Reading a table of Poisson's ratio, Debye temperature, estimated Vickers hardness and bulk modulus for crystals that contain arsenic

Here we look at 16 crystals that contain arsenic. For each one, the Poisson's ratio, Debye temperature, estimated Vickers hardness and bulk modulus were computed with PET-OMAD-S, using UPET 0.3.1, and the results are collected in the table.

```
crystal,structure,Poisson's ratio,elastic Debye temperature (K),estimated Vickers hardness (GPa),bulk modulus (GPa)
InAs,wurtzite,0.2990,228.0,4,52.36
AlIn3As3P,Pm,0.2960,266.0,4,59.59
Ga2In4Sb3As3,Cm,0.2942,219.8,4,48.94
In2AsP,Ima2,0.2940,258.4,4,58.97
In3AsP2,Imm2,0.2925,269.1,4,61.03
Ga4In3Sb2As5,R3m,0.2843,241.4,4,51.70
Al5GaInAs6P,Cm,0.2774,339.3,5,66.64
Al2SbAs,Pmc2_1,0.2764,307.8,5,57.70
Al3SbAs2,P3m1,0.2708,327.9,5,60.53
AlGa3SbAs3,P3m1,0.2678,292.4,5,59.34
Al4Ga2Sb3As3,Cm,0.2658,294.4,5,55.89
Ga2AsP,Pmn2_1,0.2569,347.4,6,69.79
Ga7Sb4As3,Cm,0.2541,265.5,5,52.71
Al2B6AsP7,P3m1,0.2532,673.4,11,125.51
B4Sb3As,P-43m,0.2160,453.6,11,106.31
BAs,wurtzite,0.2000,619.4,16,140.99
```

In this table, Poisson's ratio and estimated Vickers hardness tend to pull against each other, with a higher Poisson's ratio in most cases pairing with a lower estimated Vickers hardness. Not every pair follows this rule. Ga2AsP has a higher Poisson's ratio than Ga7Sb4As3 (0.2569 against 0.2541), yet its estimated Vickers hardness is higher: 6 GPa against 5 GPa. The 3 crystals that contain boron have a mean Poisson's ratio of 0.2231. For the others the mean is 0.2792. For Ga7Sb4As3, the Poisson's ratio is 0.2541 and the estimated Vickers hardness is 5 GPa. For Al2B6AsP7, the Poisson's ratio is 0.2532, close to that of Ga7Sb4As3, but the estimated Vickers hardness is 11 GPa. For Poisson's ratio, the table runs from 0.2000 for BAs up to 0.2990 for InAs.